## Computed bulk modulus, Debye temperature and elastic constant C11 for a set of crystals that contain caesium

For 18 crystals that contain caesium, the bulk modulus, Debye temperature and elastic constant C11 were calculated with PET-OMAD-S using UPET 0.3.1. The results are given in the table below.

| crystal | structure | bulk modulus (GPa) | elastic Debye temperature (K) | C11 (GPa) |
|---|---|---|---|---|
| CsLi3S2 | P-3m1 | 8.79 | 147.32 | 15.4 |
| Cs4SnTe4 | P-43m | 9.44 | 94.50 | 19.0 |
| CsKIBr | P4mm | 10.20 | 120.15 | 19.2 |
| CsRbH2 | P4/mmm | 13.12 | 171.03 | 22.9 |
| CsGeI3 | R3m | 13.30 | 122.91 | 27.3 |
| Cs4HgP2 | R-3m | 14.78 | 113.33 | 23.3 |
| CsCdSb | P4/nmm | 18.01 | 142.00 | 38.5 |
| CsCl | CsCl type | 18.02 | 163.01 | 36.8 |
| Cs2AgBiI6 | P4/mmm | 18.54 | 122.48 | 43.0 |
| Cs2AgSbI6 | P4/mmm | 19.46 | 128.52 | 43.2 |
| CsBiTe2 | R-3m | 22.85 | 133.43 | 36.7 |
| CsPbCl3 | cubic perovskite | 25.27 | 156.22 | 59.5 |
| Cs2AuPBr6 | P4/mmm | 27.45 | 167.01 | 68.7 |
| CsYTe2 | R-3m | 28.25 | 175.80 | 48.6 |
| Cs3TaO8 | I-42m | 30.04 | 182.48 | 64.6 |
| CsSnP | P6_3mc | 30.51 | 194.81 | 51.0 |
| CsScSe2 | R-3m | 41.76 | 246.16 | 71.9 |
| CsInS2 | R-3m | 46.32 | 230.06 | 71.2 |

When the crystals were compared pairwise, the one with the higher bulk modulus usually also had the higher elastic constant C11. Compared with Cs2AuPBr6, CsSnP had a higher bulk modulus (30.51 GPa against 27.45 GPa) but a lower elastic constant C11 (51.0 GPa against 68.7 GPa), contrary to the trend. Among these crystals, the bulk modulus reached its maximum of 46.32 GPa for CsInS2 and its minimum of 8.79 GPa for CsLi3S2.